# Calculated maximum lasting d-shell moment, quasiparticle mass enhancement and maximum instantaneous d-shell moment of elemental crystals

Below are calculated values of the maximum lasting d-shell moment, quasiparticle mass enhancement and maximum instantaneous d-shell moment for 9 elemental crystals. The method is PBEsol+DMFT, and the program is w2dynamics 1.1.5 on the bands of Quantum ESPRESSO 7.5. The geometry of each crystal was relaxed beforehand, using r2SCAN. DMFT describes the paramagnet at 600 K.

```
crystal  structure  max. lasting moment of a d shell (μB)  mass enhancement  max. instantaneous moment of a d shell (μB)
Ti             bcc                                    0.4              1.32                                        1.724
Ru            Fmm2                                    0.1              1.19                                        1.596
Nb             hcp                                    0.1              1.13                                        1.750
Rh             bcc                                    0.3              1.41                                        1.337
Pd             hcp                                    0.1              1.31                                        0.735
Nb            Fddd                                    0.1              1.11                                        1.740
Rh             hcp                                    0.2              1.25                                        1.334
Cr             bcc                                    0.1              1.23                                        1.930
Pd             fcc                                    0.1              1.29                                        0.735
```

As a tendency, the maximum lasting d-shell moment is larger in crystals whose quasiparticle mass enhancement is larger. This does not hold for every pair. Pd (hcp) does not fit the pattern when set beside Rh (hcp). Its quasiparticle mass enhancement is larger (1.31 against 1.25). Its maximum lasting d-shell moment is smaller (0.1 μB against 0.2 μB). The quasiparticle mass enhancement ranges from 1.11 for Nb (Fddd) to 1.41 for Rh (bcc). The quasiparticle mass enhancement is almost equal for Ti (1.32) and Pd (hcp) (1.31). The maximum lasting d-shell moment, however, is 0.4 μB for Ti and 0.1 μB for Pd (hcp).